## Results for crystals of space group Pmm2: Drude plasma energy, mean nearest-neighbour distance and product of resistivity and mean free path

Using the unnamed code with PBEsol, I calculated the Drude plasma energy, mean nearest-neighbour distance and product of resistivity and mean free path of 12 crystals of space group Pmm2, as listed below.

```
crystal  Drude plasma energy (eV)  mean nearest-neighbour distance (Å)  resistivity × mean free path (×10⁻¹⁶ Ω m²)
TaWCN                         1.9                               2.2000                                        59.3
AlAsPN                        4.0                               2.0818                                        22.0
AlBPN                         5.7                               1.7807                                        14.0
HfNbN2                        4.1                               2.2325                                        11.3
TiNbN2                        4.0                               2.1631                                        10.8
InAu3                         7.5                               2.8788                                        10.7
Nb2CuIr                       4.7                               2.7200                                         9.9
Ag3Au                         8.2                               2.8436                                         9.3
AgAu3                         8.2                               2.8527                                         9.0
CuAu3                         8.2                               2.7625                                         8.6
Cu3Au                         7.7                               2.5684                                         8.4
AuPd3                         4.9                               2.7442                                         6.6
```

The smallest mean nearest-neighbour distance belonged to AlBPN (1.7807 Å) and the largest mean nearest-neighbour distance to InAu3 (2.8788 Å). There was a general tendency for a higher Drude plasma energy to go with a larger mean nearest-neighbour distance. This did not hold for AlBPN compared with TaWCN. With a higher Drude plasma energy of 5.7 eV against 1.9 eV, AlBPN still had a smaller mean nearest-neighbour distance, 1.7807 Å against 2.2000 Å.